### Distance to the site's neighbours and density of states near the Fermi level across point defects in crystals that contain tin

Here we give the distance to the site's neighbours and density of states near the Fermi level for 11 point defects in crystals that contain tin. These are calculated values, obtained with r2SCAN in the unnamed plane-wave code.

| crystal | crystal structure | defect | mean distance to neighbours (Å) | DOS within 0.4 eV of the Fermi level (states/eV per atom) |
|---|---|---|---|---|
| V3Sn | Pm-3n | 8.33% Mo | 2.88 | 1.14 |
| GeSn4 | C2/m | Al-doped, cell of 30 atoms | 2.67 | 0.12 |
| Si9Sn5 | R3m | B-doped, cell of 42 atoms | 2.23 | 0.08 |
| SiGe3Sn2 | P3m1 | 25% In | 2.65 | 0.17 |
| Pt3Sn4 | R-3m | 6.25% Pb | 2.95 | 0.32 |
| MnCo2Sn | Heusler | 25% Ga | 2.48 | 0.65 |
| Ge2Sn | P3m1 | P-doped, cell of 24 atoms | 2.56 | 0.12 |
| Pd5GeSn | P4/mmm | Cd-doped, cell of 28 atoms | 2.85 | 0.24 |
| Cu5AgSn2 | Pmm2 | 25% Cd | 2.81 | 0.27 |
| Si3Ge2SnC2 | P3m1 | N-doped, cell of 32 atoms | 1.67 | 0.09 |
| Si3GeSn4 | R3m | 6.25% In, +1% biaxial strain in the (0001) plane | 2.73 | 0.16 |

B-doped Si9Sn5 and V3Sn with 8.33% Mo mark the lower and upper limits of the density of states near the Fermi level, with 0.08 states/eV per atom and 1.14 states/eV per atom respectively. There is a general trend for the density of states near the Fermi level and the distance to the site's neighbours to rise together, although it does not hold for every crystal. The trend has exceptions. MnCo2Sn with 25% Ga has a higher density of states near the Fermi level than Si3GeSn4 with 6.25% In (0.65 states/eV per atom against 0.16 states/eV per atom), yet its distance to the site's neighbours, 2.48 Å, is smaller than that of Si3GeSn4 with 6.25% In, 2.73 Å. For the other crystals the mean density of states near the Fermi level is 0.49 states/eV per atom, whereas the 6 crystals that contain germanium average 0.15 states/eV per atom.